## Table of crystals of four elements with their degree of spin polarisation near the Fermi level and maximum atomic spin moment

The table below lists the degree of spin polarisation near the Fermi level and maximum atomic spin moment of 16 crystals of four elements, all calculated with PBE in VASP.

```
crystal      structure  degree of spin polarisation (%)  max. spin moment of an atom (μB)
HfRuSn2O6        Fm-3m                            90.80                               1.4
LuNiAg2O4         C2/m                            89.42                               0.7
La2TiVO6        P4/mmm                            24.74                               1.5
Mn2Al4GaNi        Pmmm                            16.58                               2.5
K2FeCuH6        P4/mmm                            79.15                               1.8
MnAlInCu          P4mm                             5.66                               2.7
SrRu2PbO6        Fm-3m                             6.07                               1.2
TiNbAl2Co4      P4/mmm                            91.20                               0.8
TiVCoSi2         I-4m2                            32.12                               1.2
TmAg2B2C        I4/mmm                            83.98                               1.3
Ti2Al2Cu3Ag         Pm                             5.14                               0.1
MnCoNi5Pt         Pmmm                            46.33                               3.3
CrBiPO          P4/nmm                            20.68                               2.1
MnFeNi3Pd3        P4mm                            49.12                               3.6
AlCoNiPt          Pmmm                            68.83                               1.4
Hf2CoNi3Si4      P-4m2                             1.05                               0.5
```

MnFeNi3Pd3 has the largest maximum atomic spin moment in the table (3.6 μB), and Ti2Al2Cu3Ag has the smallest maximum atomic spin moment (0.1 μB). In this set, knowing the maximum atomic spin moment doesn't tell you much about the degree of spin polarisation near the Fermi level. For the 4 crystals that contain manganese, the mean maximum atomic spin moment is 3.0 μB. For all the others it is 1.2 μB.